Scope: 7 crystals that contain sulfur. Quantities: density of states near the Fermi level, volume per atom and density. All were calculated with SCAN+rVV10 in VASP 6.6.1.

| crystal | structure | DOS within 0.2 eV of the Fermi level (states/eV per atom) | volume per atom (Å³) | density (g/cm³) |
|---|---|---|---|---|
| AsS | zinc blende | 0.60 | 25.2 | 3.5 |
| Ta2S5 | Cmmm | 0.50 | 24.1 | 5.1 |
| AsS | wurtzite | 0.74 | 23.5 | 3.8 |
| TiS2 | P4_2/mnm | 0.08 | 19.5 | 3.2 |
| AsS | rock salt | 0.63 | 18.6 | 4.8 |
| AsS | NiAs type | 0.44 | 18.3 | 4.8 |
| FeS | rock salt | 1.10 | 15.3 | 4.8 |

Knowing the density of states near the Fermi level of a crystal in this table does not help predict its density. FeS has the highest density of states near the Fermi level in the table, at 1.10 states/eV per atom. TiS2 has the lowest, at 0.08 states/eV per atom.